Logged here are 7 crystals of space group R32 with their minimum direct gaps, computed at the PBEsol level using FLEUR MaX-R8.1. The crystal structures had been relaxed beforehand with PBE. The mean atomic mass given in the table is simply taken from the formula of each crystal.

| crystal | minimum direct gap (eV) | mean atomic mass (u) |
|---|---|---|
| LaAl2BiO6 | 2.709 | 49.78 |
| GaInO3 | 1.511 | 46.51 |
| YAlO3 | 4.141 | 32.78 |
| AlGaO3 | 3.835 | 28.94 |
| Al5InN6 | 2.066 | 27.81 |
| ScAlO3 | 4.427 | 23.99 |
| MgSiO3 | 5.034 | 20.08 |

- Of the crystals listed, MgSiO3 has the largest minimum direct gap, at 5.034 eV, whilst GaInO3 has the smallest, at 1.511 eV.
- On the whole, crystals with a higher mean atomic mass have a smaller minimum direct gap. The tendency is not without exceptions.
- YAlO3 goes against this: its mean atomic mass is higher than that of Al5InN6 (32.78 u against 27.81 u), yet its minimum direct gap is larger (4.141 eV against 2.066 eV).